For 19 crystals that contain zinc, the elastic constant C11, elastic constant C33 and formation energy were calculated with PET-MAD-S 1.6 using UPET, and the results are given below.

```
crystal     structure  C11 (GPa)  C33 (GPa)  formation energy (eV/atom)
K2ZnCdSb2       P-6m2       80.7       23.4                     -0.5157
ZnPbS2           P3m1       73.7       53.4                     -0.6867
MgZnCd2Te4      P-4m2       63.8       53.8                     -0.7068
ZnTlGe         P6_3mc       82.7       63.4                      0.1763
La4ZnHgSe8        I-4       71.9       73.9                     -1.7489
ZnCdHgTe3        P3m1       65.4       74.9                     -0.4452
ZnHg4S5         I-4m2       83.5       75.4                     -0.3749
K2ZnCl2F2      I4/mmm       42.5       81.1                     -2.2870
ZnSnTeSe       P4/mmm      105.1       86.5                     -0.3119
MgZn2BeTe4       P3m1       75.2       95.6                     -0.6418
ZnCu2SiS4         I-4      106.1      106.7                     -0.7073
ZnCdSeS          P3m1       88.0      108.6                     -0.8511
ZnRuP2            R3m      124.4      115.1                     -0.1525
SrZrZn6Ge3        P-6      154.2      120.4                     -0.3303
Zn5TeS4           R3m      116.1      127.8                     -0.8891
Zn4Sb2S        P4/mmm      107.8      129.0                      0.0644
ZnAl7            R-3m      130.2      133.9                      0.0054
Zn3CdS4          P3m1      105.6      134.1                     -0.9506
ZnSiN2           P3m1      335.7      407.6                     -0.6808
```

As a tendency, the elastic constant C11 was higher for crystals with a higher elastic constant C33. One exception was K2ZnCl2F2: its elastic constant C33 was higher than that of K2ZnCdSb2 (81.1 GPa against 23.4 GPa), yet its elastic constant C11 was lower (42.5 GPa against 80.7 GPa). Of all entries, the elastic constant C11 of ZnSiN2 was highest (335.7 GPa), and that of K2ZnCl2F2 was lowest (42.5 GPa).